Comparison of point defects in crystals that contain indium by calculated distance to the site's neighbours and change in volume per atom

The table reports distance to the site's neighbours and change in volume per atom for 12 point defects in crystals that contain indium. These values were not measured but calculated, with MACE-MPA-0 in MACE 0.3.16.

\begin{tabular}{lrrrr}
\hline
crystal & crystal structure & defect & mean distance to neighbours (Å) & change in volume (\%) \\
\hline
InBSbN & R3m & O-doped, cell of 28 atoms & 1.4695 & 0.71 \\
Al3InN4 & P3m1 & 8.33\% Si & 1.8222 & 0.01 \\
Ga3InN4 & Pc & 12.5\% C & 2.0257 & 0.83 \\
TaInO4 & Cmmm & Ge-doped, +2\% biaxial strain in the (100) plane, cell of 24 atoms & 2.0651 & -1.47 \\
Al3InC3 & P-6m2 & 16.7\% N & 2.0936 & -1.16 \\
InGaZnO4 & R3m & Rh-doped, cell of 28 atoms & 2.0988 & -1.94 \\
Sc3InN4 & R-3m & 25\% C & 2.3248 & 2.75 \\
InAs & zinc blende & 12.5\% Re & 2.4366 & -3.61 \\
AlInAs2 & P-4m2 & 6.25\% Si & 2.5063 & 0.13 \\
Ga3InP4 & Amm2 & Te-doped, cell of 32 atoms & 2.7319 & 2.09 \\
In3Ni2 & P-3m1 & Au-doped, cell of 30 atoms & 2.8907 & 2.10 \\
Ti2InC & P6\_3/mmc & 25\% Ag & 3.0402 & -1.43 \\
\hline
\end{tabular}

The change in volume per atom is largest for Sc3InN4 with 25% C (2.75 %) and smallest for InAs with 12.5% Re (-3.61 %). A clear correlation between distance to the site's neighbours and change in volume per atom is not found in the present data. For the remaining crystals the mean change in volume per atom is -0.66 %, whereas for the 4 crystals that contain nitrogen it is 1.07 %.